## Calculated mean nearest-neighbour distance, minimum direct gap and Debye temperature of crystals that contain aluminium

For this exercise we take 7 crystals that contain aluminium and tabulate their mean nearest-neighbour distance, minimum direct gap and Debye temperature. Every value was calculated with RPBE, using SIESTA 5.4.2.

```
crystal,mean nearest-neighbour distance (Å),minimum direct gap (eV),elastic Debye temperature (K)
Al2SbAs (P-4m2),2.584,0.80,325
Al3SbAs2 (P3m1),2.543,0.65,345
Y2ScAlN4 (P2/m),2.280,0.37,646
Ba2TaAlO6 (Fm-3m),2.185,3.54,502
Ba2NbAlO6 (Fm-3m),2.185,2.88,538
Sc3AlO6 (R3),2.003,4.39,696
ScAlO3 (R3c),1.939,4.73,765
```

Crystals with a larger mean nearest-neighbour distance tend, on the whole, to have a lower Debye temperature. Compare Y2ScAlN4 with Ba2TaAlO6: Y2ScAlN4 has the larger mean nearest-neighbour distance, 2.280 Å as against 2.185 Å, and yet its Debye temperature (646 K) is higher than that of Ba2TaAlO6 (502 K). The 3 crystals that contain scandium have a mean Debye temperature of 702 K, while the others average 428 K. The highest Debye temperature in the table belongs to ScAlO3, at 765 K, and the lowest to Al2SbAs, at 325 K.